The table below lists the density of states near the Fermi level, density and Drude plasma energy of 12 crystals that contain zinc. All values were calculated with r2SCAN in the unnamed code.

| crystal | structure | DOS within 0.2 eV of the Fermi level (states/eV per atom) | density (g/cm³) | Drude plasma energy (eV) |
|---|---|---|---|---|
| SrMg2ZnIn | I4mm | 0.594 | 4.04 | 6.00 |
| Sr3ZnO | Pm-3m | 0.869 | 4.16 | 3.11 |
| LiZnGe | P6_3mc | 0.339 | 4.94 | 6.71 |
| LaZnAl | P-6m2 | 0.857 | 5.34 | 3.70 |
| CaZn3Ga | I4mm | 0.369 | 5.45 | 6.75 |
| YZn | CsCl type | 0.919 | 5.65 | 4.53 |
| SrZn3Ga | I4mm | 0.407 | 5.85 | 5.86 |
| BaZn3Ga | I4mm | 0.535 | 6.11 | 4.87 |
| LaZn3 | Cu3Au type | 0.930 | 6.35 | 4.59 |
| ZnCu | Pmma | 0.235 | 8.60 | 9.63 |
| Zn2CuPd | P4/mmm | 0.305 | 9.44 | 8.15 |
| Zn3Pt | P-6m2 | 0.344 | 11.21 | 7.09 |

The Drude plasma energy was highest for ZnCu, at 9.63 eV, and lowest for Sr3ZnO, at 3.11 eV. In most cases, a higher density of states near the Fermi level was accompanied by a lower Drude plasma energy.

An exception to this tendency was LaZn3: its density of states near the Fermi level was higher than that of Sr3ZnO (0.930 states/eV per atom against 0.869 states/eV per atom), yet its Drude plasma energy was higher (4.59 eV against 3.11 eV). The series CaZn3Ga 6.75 eV, SrZn3Ga 5.86 eV, BaZn3Ga 4.87 eV showed a Drude plasma energy that fell with each step down the group.